Maximum atomic spin moment, volume per atom and density for a set of crystals that contain cobalt

The table lists the maximum atomic spin moment, volume per atom and density of 12 crystals that contain cobalt, calculated with r2SCAN in GPAW 26.7.0. The calculations do not provide the mean atomic mass. It is obtained from the formula of each crystal.

```
crystal,structure,max. spin moment of an atom (μB),volume per atom (Å³),mean atomic mass (u),density (g/cm³)
Cs2CoF6,Fm-3m,3.5,19.593,48.75,4.1
Rb2NaCoF6,Fm-3m,3.2,14.850,36.68,4.1
CoCu2SnSe4,I-42m,2.3,22.710,77.58,5.7
Mn2CoNi,P4/mmm,3.4,12.052,56.88,7.8
GaCo,CsCl type,0.5,11.596,64.33,9.2
AlCo,P2_13,0.9,11.820,42.96,6.0
NbCo2Pt,P4/mmm,0.8,13.227,101.46,12.7
CoF2,P4_2/mnm,2.7,11.585,32.31,4.6
Hf2CoPd,Heusler,1.5,17.178,130.58,12.6
GaFeCo2,Cmmm,3.0,11.595,60.86,8.7
Co12W,Im-3,1.8,11.605,68.54,9.8
CoOs,WC type,1.4,12.449,124.58,16.6
```

Across the table, the maximum atomic spin moment spans from 0.5 μB for GaCo up to 3.5 μB for Cs2CoF6. In most cases, the crystals with the larger maximum atomic spin moment have the lower density. A departure from this pattern appears for Mn2CoNi and CoF2. The maximum atomic spin moment is larger for Mn2CoNi (3.4 μB) than for CoF2 (2.7 μB), yet the density is higher for Mn2CoNi (7.8 g/cm³) than for CoF2 (4.6 g/cm³).